Calculated Fermi velocity and density of states near the Fermi level of crystals of three elements

Calculations with WC in FLEUR gave the Fermi velocity and density of states near the Fermi level of 12 crystals of three elements, which are listed in the table. The geometries came from an earlier relaxation with PBEsol. No calculation was needed for the mean atomic mass, which followed from the formula.

| crystal | structure | mean atomic mass (u) | mean Fermi velocity (×10⁵ m/s) | DOS within 0.2 eV of the Fermi level (states/eV per atom) |
|---|---|---|---|---|
| AgBiTe2 | R-3m | 143.0 | 5.48 | 0.20 |
| Cu2AuSn | F-43m | 110.7 | 10.81 | 0.24 |
| Zn2AgAu | Heusler | 108.9 | 14.29 | 0.24 |
| Ga2SbN | P3m1 | 68.8 | 5.70 | 0.39 |
| MgNiSb | half-Heusler | 68.3 | 6.83 | 0.47 |
| FeCo2Ni | P2/m | 58.1 | 2.97 | 0.88 |
| Al2CuRu | P4/mmm | 54.6 | 6.62 | 0.30 |
| ZrNbN2 | Pmm2 | 53.0 | 3.36 | 0.52 |
| VSiGe | I4mm | 50.6 | 4.88 | 0.42 |
| ZrTiN2 | P-6m2 | 41.8 | 4.28 | 0.27 |
| ZrAlC2 | P4/mmm | 35.6 | 4.50 | 0.60 |
| TiCrC2 | R-3m | 31.0 | 2.91 | 0.48 |

Where the mean atomic mass was higher, the Fermi velocity was usually higher too. Against this, AgBiTe2 had a higher mean atomic mass than MgNiSb (143.0 u and 68.3 u), while its Fermi velocity was lower (5.48 ×10⁵ m/s and 6.83 ×10⁵ m/s). The Fermi velocity was highest for Zn2AgAu, with 14.29 ×10⁵ m/s, and lowest for TiCrC2, with 2.91 ×10⁵ m/s.